# Change in volume per atom and distance to the site's neighbours calculated for point defects in crystals that contain aluminium

Using GPAW, the change in volume per atom and distance to the site's neighbours of the 10 point defects in crystals that contain aluminium collected in this table were computed with PBEsol.

```
crystal       crystal structure                      defect  change in volume (%)  mean distance to neighbours (Å)
AlRu                  CsCl type  Ag-doped, cell of 32 atoms                 0.785                            2.671
Al5Ga2As7                    C2  Zn-doped, cell of 28 atoms                -0.327                            2.437
Al2GaIn3As6                P3m1  Bi-doped, cell of 36 atoms                 1.646                            2.796
AlIn2SbP2                  P3m1  Sn-doped, cell of 36 atoms                 0.688                            2.600
AlB2                     P6/mmm  Cu-doped, cell of 24 atoms                -0.379                            2.383
Al2GaAs3                   C2/m  Pb-doped, cell of 30 atoms                 2.525                            2.874
Nb3Al                     Pm-3n                    16.7% Zr                 3.164                            3.037
Al2GaInSbAs3                 Pm  Te-doped, cell of 32 atoms                 0.517                            2.738
AlP                    wurtzite                    12.5% Sn                 3.048                            2.553
AlIn2SbAs2                 Imm2  Sn-doped, cell of 30 atoms                 1.072                            2.663
```

Moving to entries with a larger distance to the site's neighbours, one usually finds that the change in volume per atom is larger as well. An exception is Te-doped Al2GaInSbAs3: its distance to the site's neighbours (2.738 Å) is larger than that of AlP with 12.5% Sn (2.553 Å), yet its change in volume per atom, 0.517 %, is smaller than that of AlP with 12.5% Sn (3.048 %).